### Crystals of space group Cc: calculated formation energy and band gap

The formation energy and band gap given below for 12 crystals of space group Cc come from calculations with PBE in GPAW. The mean atomic mass needs no calculation, as it follows from the formula alone.

| crystal | formation energy (eV/atom) | band gap (eV) | mean atomic mass (u) |
|---|---|---|---|
| Hf2SiN4 | -1.2499 | 2.279 | 63.01 |
| Mg2VInO6 | -2.1810 | 2.168 | 31.04 |
| TiSi2N4 | -0.9473 | 1.825 | 22.87 |
| GaSbSe3 | -0.3755 | 1.113 | 85.68 |
| Ga3AsP2 | -0.3882 | 1.004 | 57.67 |
| AlGa2As3 | -0.3907 | 0.688 | 65.20 |
| YInTe3 | -0.7700 | 0.625 | 117.31 |
| Cu2SnO3 | -0.7416 | 0.243 | 48.97 |
| ZnCdHgTe3 | -0.3693 | 0.229 | 126.86 |
| In4AsP3 | -0.2462 | 0.227 | 78.39 |
| Al2GaInSb2As2 | -0.2465 | 0.162 | 78.98 |
| In2SbAs | -0.1595 | 0.000 | 106.58 |

Of all the crystals listed, Hf2SiN4 has the largest band gap (2.279 eV) and In2SbAs the smallest (0.000 eV). On the whole, crystals with a larger band gap tend to have a lower formation energy, although the trend is not without exceptions.

A counterexample is GaSbSe3, whose band gap (1.113 eV) is larger than that of YInTe3 (0.625 eV) but whose formation energy (-0.3755 eV/atom) is higher than the value for YInTe3 (-0.7700 eV/atom). The 5 crystals that contain arsenic have a mean band gap of 0.416 eV, compared with 1.212 eV for the others.